**Crystals that contain oxygen: minimum optical phonon frequency, volume per atom and maximum zone-centre phonon frequency without LO shift**

Using PBE as implemented in Quantum ESPRESSO, we obtain the minimum optical phonon frequency, volume per atom and maximum zone-centre phonon frequency without LO shift of 9 crystals that contain oxygen, shown in the table.

| crystal | structure | min. optical phonon at Γ (cm⁻¹) | volume per atom (Å³) | max. phonon at Γ, no LO shift (cm⁻¹) |
|---|---|---|---|---|
| AlNO4 | I-4 | 175.96 | 11.350 | 919.44 |
| GeO2 | P3_121 | 110.11 | 14.381 | 887.37 |
| Cu3AgO2 | R-3m | 80.49 | 14.674 | 608.40 |
| CsNbO3 | P4mm | 79.95 | 18.542 | 839.60 |
| SrCu2O2 | I4_1/amd | 56.55 | 15.053 | 576.67 |
| LaCuSeO | P4/nmm | 47.50 | 18.361 | 423.96 |
| Sr2SnPbO6 | I4/m | -117.35 | 14.563 | 647.18 |
| Sr2CaMoO6 | Fm-3m | -179.21 | 14.346 | 815.65 |
| LiAlO2 | P6_3/mmc | -222.85 | 10.022 | 956.16 |

The maximum zone-centre phonon frequency without LO shift mostly decreases as the volume per atom increases: a larger volume per atom usually comes with a lower maximum zone-centre phonon frequency without LO shift. The tendency does not hold for CsNbO3 and Cu3AgO2. With a volume per atom of 18.542 Å³, CsNbO3 exceeds Cu3AgO2 (14.674 Å³) in this respect, but its maximum zone-centre phonon frequency without LO shift of 839.60 cm⁻¹ is higher than that of Cu3AgO2, which is 608.40 cm⁻¹. Negative entries in the table denote imaginary phonon frequencies, which show that the structure is not stable in this form.